VASP calculations with PBE give the density and volume per atom listed here for 7 crystals that contain lead. Unlike the other columns, mean atomic mass needs no calculation beyond the formula.

| crystal | structure | density (g/cm³) | volume per atom (Å³) | mean atomic mass (u) |
|---|---|---|---|---|
| PbF | R-3m | 9.108 | 20.62 | 113.10 |
| PbO | Pbcm | 8.473 | 21.87 | 111.60 |
| PbH2 | P4/nmm | 8.416 | 13.76 | 69.74 |
| Pb3F2 | R-3m | 7.867 | 27.85 | 131.92 |
| Pb2Cl | cubic Laves | 7.750 | 32.13 | 149.95 |
| Li3Cd2Pb2 | C2/m | 5.997 | 26.11 | 94.29 |
| PbS | wurtzite | 5.989 | 33.17 | 119.63 |

The volume per atom is largest for PbS, at 33.17 Å³, and smallest for PbH2, at 13.76 Å³. Crystals with a higher density mostly have a smaller volume per atom. PbF does not fit this trend. Its density is higher than that of PbH2 (9.108 g/cm³ against 8.416 g/cm³), yet its volume per atom is larger (20.62 Å³ against 13.76 Å³). Heavier atoms explain why PbF is denser than PbH2 even with more room per atom: the mean atomic mass is 113.10 u for PbF and 69.74 u for PbH2. PbO and PbH2 match in density (8.473 g/cm³ against 8.416 g/cm³) but not in volume per atom (21.87 Å³ against 13.76 Å³).

PBE usually gives volumes slightly larger than measured, and so densities slightly too low.